Memo on minimum optical phonon frequency, formation energy and band gap of crystals of space group R-3m that contain nitrogen

For 7 crystals of space group R-3m that contain nitrogen I calculated the minimum optical phonon frequency, formation energy and band gap with LDA in SIESTA 5.4.2. The results are in the table that follows.

| crystal | min. optical phonon at Γ (cm⁻¹) | formation energy (eV/atom) | band gap (eV) |
|---|---|---|---|
| YGaN2 | 94.5 | −1.354 | 1.4 |
| CdCN2 | 216.3 | −0.114 | 2.1 |
| BaZrN2 | 68.9 | −1.751 | 0.0 |
| ZrPbN2 | 45.6 | −1.121 | 0.2 |
| ScInN2 | 142.8 | −1.356 | 1.8 |
| CdGeN2 | 71.7 | 0.454 | 0.0 |
| CaZrN2 | 153.2 | −2.180 | 0.3 |

Crystals with a larger band gap tend to have a higher minimum optical phonon frequency as well, though not in every case. One exception is ZrPbN2: its band gap is larger than that of CdGeN2 (0.2 eV against 0.0 eV), yet its minimum optical phonon frequency is lower (45.6 cm⁻¹ against 71.7 cm⁻¹). Averaged over the 3 crystals that contain zirconium, the band gap is 0.2 eV, against 1.3 eV for the rest.